This exercise uses calculated data for 7 crystals of two elements. The table gives density and mean nearest-neighbour distance, obtained with r2SCAN in GPAW. The calculations do not produce the mean atomic mass. That value is fixed by the composition of each crystal.

| crystal | mean atomic mass (u) | density (g/cm³) | mean nearest-neighbour distance (Å) |
|---|---|---|---|
| In2Ni (antifluorite) | 96.11 | 8.203 | 2.6663 |
| Cr3Pt (P6_3/mmc) | 87.77 | 11.552 | 2.4686 |
| Ru2P (antifluorite) | 77.70 | 9.202 | 2.3906 |
| CsGa7 (R-3m) | 77.62 | 5.548 | 2.7323 |
| Ge9Sn (Imm2) | 77.24 | 5.351 | 2.4742 |
| TiBr2 (fluorite) | 69.22 | 4.613 | 2.8956 |
| Ti3Si2 (P4/mbm) | 39.95 | 4.378 | 2.5028 |

The density and the mean atomic mass go roughly hand in hand here. A higher density generally comes with a higher mean atomic mass. An exception to the trend: Cr3Pt has a higher density than In2Ni (11.552 g/cm³ against 8.203 g/cm³), but a lower mean atomic mass (87.77 u against 96.11 u).

Why is In2Ni less dense than Cr3Pt? It is not because its atoms are lighter, since they are heavier. Its atoms simply occupy more space: 19.455 Å³ for In2Ni against 12.616 Å³ for Cr3Pt. That difference in volume accounts for the lower density. Look at the column for the density. Its largest entry, 11.552 g/cm³, is that of Cr3Pt. Its smallest entry, 4.378 g/cm³, is that of Ti3Si2.